This table gives band gap, density and volume per atom for 9 crystals that contain hydrogen. None of these values are measured. They come from optB86b-vdW calculations carried out in VASP.

\begin{tabular}{lrrrr}
\hline
crystal & structure & band gap (eV) & density (g/cm³) & volume per atom (Å³) \\
\hline
RbH & rock salt & 2.89 & 2.74 & 26.2 \\
H10C15O2 & P-1 & 1.66 & 1.49 & 9.2 \\
YHSe & P-6m2 & 1.57 & 5.70 & 16.4 \\
LiAuH2S2 & Pm & 0.74 & 4.65 & 16.1 \\
HfV2H4 & I4\_1/a & 0.00 & 8.36 & 8.1 \\
ZrHfV4H8 & I-4 & 0.00 & 7.00 & 8.2 \\
ZrV2H4 & I4\_1/a & 0.00 & 5.67 & 8.3 \\
YHF & half-Heusler & 0.00 & 4.64 & 13.0 \\
TiSnH6 & Fm-3m & 0.00 & 2.65 & 13.5 \\
\hline
\end{tabular}

Crystals with a larger volume per atom mostly have a larger band gap as well, though this is a tendency and not a strict rule. The trend does not hold for LiAuH2S2 and H10C15O2. The volume per atom is 16.1 Å³ for LiAuH2S2 and 9.2 Å³ for H10C15O2, while the band gap is 0.74 eV and 1.66 eV respectively, so the band gap of LiAuH2S2 is smaller.